### Maximum atomic spin moment and maximum gap near the Fermi level in a set of point defects in crystals that contain sulfur

This table covers maximum atomic spin moment and maximum gap near the Fermi level for 6 point defects in crystals that contain sulfur. The numbers come from calculations. They were run in VASP with HSE06. The crystal structures were relaxed beforehand with r2SCAN.

| crystal | crystal structure | defect | max. spin moment of an atom (μB) | max. gap near the Fermi level (eV) |
|---|---|---|---|---|
| Ca3GeS | Pnma | 12.5% N | 0.102 | 0.86 |
| CdHgSeS | P3m1 | Cd vacancy, cell of 35 atoms | 0.213 | 0.59 |
| HfSn3S8 | R-3m | middle pair of P dopants, cell of 48 atoms | 0.307 | 0.98 |
| BeS | zinc blende | Si-doped, cell of 54 atoms | 0.432 | 1.46 |
| ZnS | wurtzite | Ir-doped, cell of 36 atoms | 1.842 | 1.92 |
| SnS2 | Fd-3m | Re-doped, cell of 24 atoms | 2.407 | 1.16 |

A larger maximum gap near the Fermi level mostly goes with a larger maximum atomic spin moment. The link is not strict. An exception is Ca3GeS with 12.5% N compared with the Cd vacancy in CdHgSeS. Its maximum gap near the Fermi level is larger: 0.86 eV versus 0.59 eV. Its maximum atomic spin moment is smaller: 0.102 μB versus 0.213 μB. The top value of the maximum gap near the Fermi level belongs to Ir-doped ZnS: 1.92 eV. The bottom value belongs to the Cd vacancy in CdHgSeS: 0.59 eV.